## Films with (101) faces that contain oxygen: mean nearest-neighbour distance, electron affinity and minimum direct gap

The table below gives the mean nearest-neighbour distance, electron affinity and minimum direct gap of 6 films with (101) faces that contain oxygen, calculated with r2SCAN+rVV10 in the unnamed code.

```
crystal,crystal structure,film,mean nearest-neighbour distance (Å),electron affinity (eV),minimum direct gap (eV)
BeO(101),P4_2/mnm,11.6 Å,1.57,1.34,6.175
Ba3Sc2O6(101),I4/mmm,12.1 Å,2.19,1.58,2.827
YVO4(101),I4_1/a,13.7 Å,1.80,2.82,3.333
ZrSiO4(101),I4_1/a,12.9 Å,1.72,2.01,4.096
HfGeO4(101),I4_1/a,8.8 Å,1.81,2.48,4.059
Ba3Lu2O6(101),I4/mmm,4.2 Å,2.23,1.32,3.034
```

- The mean nearest-neighbour distance ranges from 1.57 Å for BeO(101) to 2.23 Å for Ba3Lu2O6(101).
- On the whole, the mean nearest-neighbour distance and the minimum direct gap move in opposite directions: a larger mean nearest-neighbour distance mostly goes with a smaller minimum direct gap.
- The trend does not hold for HfGeO4(101) and YVO4(101). Although HfGeO4(101) has a larger mean nearest-neighbour distance (1.81 Å versus 1.80 Å), its minimum direct gap is larger, at 4.059 eV compared with 3.333 eV.